Calculations with PBEsol in VASP gave the bulk modulus and volume per atom of the 12 crystals that contain silver in this table.

| crystal | structure | bulk modulus (GPa) | volume per atom (Å³) |
|---|---|---|---|
| AlAgCl4 | P-42c | 7.9 | 28.84 |
| LaMg2Ag | Heusler | 49.6 | 22.96 |
| LaMgAg2 | Heusler | 64.4 | 22.71 |
| AgAsS | Pnma | 57.9 | 22.70 |
| AlGaAg2S4 | I-42m | 73.8 | 20.77 |
| ScAg | CsCl type | 92.1 | 19.39 |
| AgAu2N | P4/mmm | 107.5 | 18.98 |
| NbAg3 | Fm-3m | 150.6 | 16.78 |
| Ag2AuPd | Pmm2 | 153.1 | 16.11 |
| Ag3Pd | Cu3Au type | 137.3 | 16.03 |
| K2GaAgF6 | Fm-3m | 56.3 | 15.40 |
| ZnAg | WC type | 108.9 | 15.39 |

The largest volume per atom belongs to AlAgCl4, at 28.84 Å³, and the smallest volume per atom to ZnAg, at 15.39 Å³. Where the volume per atom is larger, the bulk modulus tends to be lower. An exception: ScAg has a larger volume per atom than K2GaAgF6 (19.39 Å³ against 15.40 Å³), and still its bulk modulus of 92.1 GPa is higher than that of K2GaAgF6, 56.3 GPa.